# Computed elastic constant C44, mean nearest-neighbour distance and shear modulus for a set of crystals of the Cu3Au type

The table lists the elastic constant C44, mean nearest-neighbour distance and shear modulus of 7 crystals of the Cu3Au type. We calculate all values with r2SCAN in GPAW.

\begin{tabular}{lrrr}
\hline
crystal & C44 (GPa) & mean nearest-neighbour distance (Å) & shear modulus (GPa) \\
\hline
YTl3 & 21.34 & 3.34 & 18 \\
LaTl3 & 25.72 & 3.43 & 22 \\
TaIr3 & 266.76 & 2.76 & 221 \\
TaRu3 & 180.99 & 2.74 & 135 \\
GaFe3 & 126.85 & 2.59 & 61 \\
MnAg3 & 53.63 & 2.90 & 31 \\
AgAu3 & 35.51 & 2.92 & 25 \\
\hline
\end{tabular}

LaTl3 has the largest mean nearest-neighbour distance in the table (3.43 Å), and GaFe3 has the smallest mean nearest-neighbour distance (2.59 Å). A larger mean nearest-neighbour distance mostly goes with a lower elastic constant C44 in this set. TaIr3 and GaFe3 illustrate a departure: the mean nearest-neighbour distance is 2.76 Å for TaIr3 and 2.59 Å for GaFe3, but the elastic constant C44 of TaIr3 (266.76 GPa) is higher than that of GaFe3 (126.85 GPa).